# Computed Fermi velocity, density of states near the Fermi level and net spin moment per atom of crystals that contain platinum

We report Fermi velocity, density of states near the Fermi level and net spin moment per atom of 17 crystals that contain platinum, all computed with PBE using CP2K.

| crystal | structure | mean Fermi velocity (×10⁵ m/s) | DOS within 0.2 eV of the Fermi level (states/eV per atom) | net moment per atom (μB) |
|---|---|---|---|---|
| MnFe2Pt | I4/mmm | 3.82 | 0.74 | 2.3 |
| FePt | P4/mmm | 4.96 | 0.67 | 1.7 |
| Fe2PdPt | Pmmm | 4.33 | 0.68 | 1.7 |
| FeCoPt | I4mm | 3.33 | 0.92 | 1.7 |
| FePt | R-3m | 4.34 | 0.82 | 1.6 |
| MnPtAs | half-Heusler | 6.20 | 0.30 | 1.4 |
| FePt2 | P-3m1 | 5.15 | 0.75 | 1.2 |
| CoPt | P4/mmm | 3.80 | 1.09 | 1.2 |
| MnAlPt2 | Heusler | 6.66 | 0.49 | 1.1 |
| MnGaPtOs | F-43m | 2.75 | 0.58 | 1.0 |
| CoNi2Pt | C2/m | 2.62 | 1.26 | 0.9 |
| CrPtSe2 | P-3m1 | 4.26 | 0.72 | 0.8 |
| FePtSe2 | P-3m1 | 3.57 | 0.86 | 0.7 |
| Ni2PdPt | I4/mmm | 2.69 | 1.45 | 0.6 |
| NiPt | P-3m1 | 2.29 | 1.91 | 0.5 |
| TiCoPtMo | F-43m | 2.00 | 1.14 | 0.2 |
| NiPt2 | fluorite | 1.88 | 2.21 | 0.0 |

Extremes of net spin moment per atom: MnFe2Pt at 2.3 μB and NiPt2 at 0.0 μB. A larger net spin moment per atom tends to go with a higher Fermi velocity. Compared with MnAlPt2, MnFe2Pt has a larger net spin moment per atom, 2.3 μB against 1.1 μB, but a lower Fermi velocity, 3.82 ×10⁵ m/s against 6.66 ×10⁵ m/s. A mean net spin moment per atom of 1.6 μB holds for the 7 crystals that contain iron, compared with 0.8 μB for the others.